**Calculated density of states near the Fermi level and change in volume per atom of point defects in crystals that contain vanadium**

Calculations with PBE, carried out in the unnamed plane-wave code, yielded the density of states near the Fermi level and change in volume per atom of the 9 point defects in crystals that contain vanadium shown in the table.

```
crystal     crystal structure                                             defect  DOS within 0.4 eV of the Fermi level (states/eV per atom)  change in volume (%)
NbVW2                    P2/m                                           12.5% Re                                                      0.713                  -0.6
Ta2VSi3C6                P3m1                                            16.7% N                                                      0.413                  -1.3
V2In2S3O3                  C2                                           16.7% Cl                                                      0.416                   2.0
Ti3VSi2Ge2               Pmmm  12.5% Al, −1.6% biaxial strain in the (001) plane                                                      0.693                   0.3
V2H                      C2/m                         Cr-doped, cell of 36 atoms                                                      0.669                  -0.4
V3Al3C4O4                  Pm                                            12.5% F                                                      0.321                   0.7
TiVSiGe                  Pmm2                         Ta-doped, cell of 32 atoms                                                      0.683                   0.5
Ti6TaVC4                   Cm                         Hf-doped, cell of 24 atoms                                                      0.651                   1.7
V5Si3                P6_3/mcm                          W-doped, cell of 32 atoms                                                      0.964                   1.0
```

Within this set, the density of states near the Fermi level gives no clear indication of the change in volume per atom. Ta2VSi3C6 with 16.7% N and V2In2S3O3 with 16.7% Cl have nearly the same density of states near the Fermi level (0.413 states/eV per atom and 0.416 states/eV per atom), but clearly different values of change in volume per atom (-1.3 % and 2.0 %).